# Sheets that contain sulfur compared by band gap and ionisation energy

The table below lists the band gap and ionisation energy of 9 sheets that contain sulfur. I calculated all values with HSE06+D3(BJ) in VASP. The structures themselves come from an earlier relaxation with PBE+D3(BJ).

| crystal | form | band gap (eV) | ionisation energy (eV) |
|---|---|---|---|
| BiSbS3 | 2 layers | 1.07 | 6.066 |
| Bi2Se2S | parallel, Se over Se | 1.22 | 6.096 |
| Bi2S3 | parallel, S over Bi | 1.42 | 6.541 |
| Sb4Se3S3 | 2 layers | 1.48 | 5.476 |
| SnSeS | 2 layers | 1.48 | 6.570 |
| InS | 2 layers | 2.27 | 6.570 |
| SnS2 | turned 180°, S over Sn | 2.28 | 7.314 |
| Al2SeS | single layer | 2.87 | 6.609 |
| GaS | single layer | 3.36 | 6.861 |

Crystals with a larger band gap mostly turn out to have a higher ionisation energy as well. The rule does not hold for Sb4Se3S3 compared with Bi2Se2S. Its band gap is larger (1.48 eV versus 1.22 eV), but its ionisation energy is lower (5.476 eV versus 6.096 eV).